## Table of distance to the site's neighbours, substitution energy and change in volume per atom for germanium-doped crystals that contain arsenic

Listed are 14 germanium-doped crystals that contain arsenic. For each, distance to the site's neighbours, substitution energy and change in volume per atom were calculated with MACE-MPA-0, using MACE.

| crystal | crystal structure | defect | mean distance to neighbours (Å) | substitution energy (eV) | change in volume (%) |
|---|---|---|---|---|---|
| Ca3Hg3As2P | P3 | Ge-doped, cell of 27 atoms | 3.0722 | 0.4 | −0.873 |
| In4SbAsP2 | R3m | Ge-doped, cell of 32 atoms | 2.6530 | 1.1 | −0.239 |
| Nb2AsC | P6_3/mmc | Ge-doped, cell of 32 atoms | 2.7146 | 0.4 | −0.048 |
| Mn2As | P4/nmm | Ge-doped, cell of 24 atoms | 2.5395 | 0.3 | 0.077 |
| NbMoAs2 | P-3m1 | Ge-doped, cell of 32 atoms | 2.6258 | 0.3 | 0.126 |
| GaInAsP | P3m1 | Ge-doped, cell of 36 atoms | 2.5309 | 1.0 | 0.153 |
| MgSiAs2 | I-42d | Ge-doped, cell of 32 atoms | 2.5368 | 1.0 | 0.366 |
| Al2SbAs | P-4m2 | Ge-doped, cell of 32 atoms | 2.5124 | 1.2 | 0.676 |
| AlGaInAs3 | Cm | Ge-doped, cell of 24 atoms | 2.5602 | 1.4 | 0.677 |
| Ga2In5As7 | R3m | Ge-doped, cell of 42 atoms | 2.6263 | 1.1 | 0.687 |
| Al2InAs3 | C222 | Ge-doped, cell of 24 atoms | 2.5267 | 1.2 | 0.729 |
| AlGa2As3 | P3m1 | Ge-doped, cell of 24 atoms | 2.4666 | 1.3 | 0.781 |
| Ga4AsP3 | R3m | Ge-doped, cell of 32 atoms | 2.4093 | 1.1 | 0.814 |
| Al2InAsP2 | P3m1 | Ge-doped, cell of 24 atoms | 2.4703 | 1.6 | 1.630 |

In most cases, the larger the change in volume per atom, the smaller the distance to the site's neighbours. Ge-doped Ga2In5As7 departs from the tendency relative to Ge-doped GaInAsP: change in volume per atom 0.687 % against 0.153 %, distance to the site's neighbours 2.6263 Å against 2.5309 Å. Its distance to the site's neighbours is thus larger although its change in volume per atom is larger. Likewise, Ge-doped AlGaInAs3 (change in volume per atom 0.677 %, distance to the site's neighbours 2.5602 Å) and Ge-doped MgSiAs2 (change in volume per atom 0.366 %, distance to the site's neighbours 2.5368 Å) do not follow the tendency: Ge-doped AlGaInAs3 has the larger change in volume per atom, but its distance to the site's neighbours is larger. Change in volume per atom: maximum 1.630 % for Ge-doped Al2InAsP2, minimum −0.873 % for Ge-doped Ca3Hg3As2P.

The defect energies assume neutral defects and exchange of atoms with the pure elements.